## The maximum atomic spin moment and density of states near the Fermi level of crystals that contain iron as calculated

The maximum atomic spin moment and density of states near the Fermi level shown in the table for 10 crystals that contain iron are not measured but computed, using RPBE as implemented in GPAW 26.7.0. It should be kept in mind that the geometries come from a prior relaxation with PBEsol.

\begin{tabular}{lrrr}
\hline
crystal & structure & max. spin moment of an atom (μB) & DOS within 0.2 eV of the Fermi level (states/eV per atom) \\
\hline
ScTaFeRu & P4mm & 0.3 & 0.35 \\
La2AlFeO6 & Fm-3m & 0.9 & 0.46 \\
NaLaTaFeO6 & F-43m & 0.9 & 0.39 \\
Mn3Fe3Sn2 & P4mm & 2.2 & 0.64 \\
HfFe2PbO6 & R32 & 2.7 & 0.47 \\
BaHfFe2O6 & R32 & 2.7 & 0.48 \\
CrFeTe2 & P-3m1 & 2.9 & 0.45 \\
FePd & P4/mmm & 2.9 & 0.61 \\
AlFePtRh & Pmmm & 3.0 & 0.72 \\
TiFeSb2O6 & Pmm2 & 3.4 & 0.17 \\
\hline
\end{tabular}

Comparing the maximum atomic spin moment with the density of states near the Fermi level across the table, we find no consistent pattern connecting them. Of all the crystals in the table, TiFeSb2O6 has the largest maximum atomic spin moment, at 3.4 μB, whereas ScTaFeRu has the smallest maximum atomic spin moment, at 0.3 μB.